Table of minimum direct gaps for crystals that contain boron

Here are minimum direct gaps for 7 crystals that contain boron. The calculations used G0W0@PBE and were carried out in VASP. The crystal structures were relaxed with PBE before these calculations. The column of mean atomic mass comes from the chemical formula alone.

```
crystal,minimum direct gap (eV),mean atomic mass (u)
GaInB2N4 (P-42m),2.7,32.77
LiBS2 (R3m),2.3,20.47
GaBP2 (R3m),1.9,35.62
BPC2 (P222_1),1.5,16.45
InBN2 (P3m1),1.5,38.41
B2SbAs (P-4m2),1.4,54.58
Ga2BAs3 (Imm2),1.3,62.50
```

The minimum direct gap ranges from 1.3 eV for Ga2BAs3 to 2.7 eV for GaInB2N4. Crystals with a larger minimum direct gap mostly have a lower mean atomic mass. GaInB2N4 and BPC2 run against this tendency. The minimum direct gap of GaInB2N4 is larger, at 2.7 eV against 1.5 eV. Yet its mean atomic mass is higher, at 32.77 u against 16.45 u.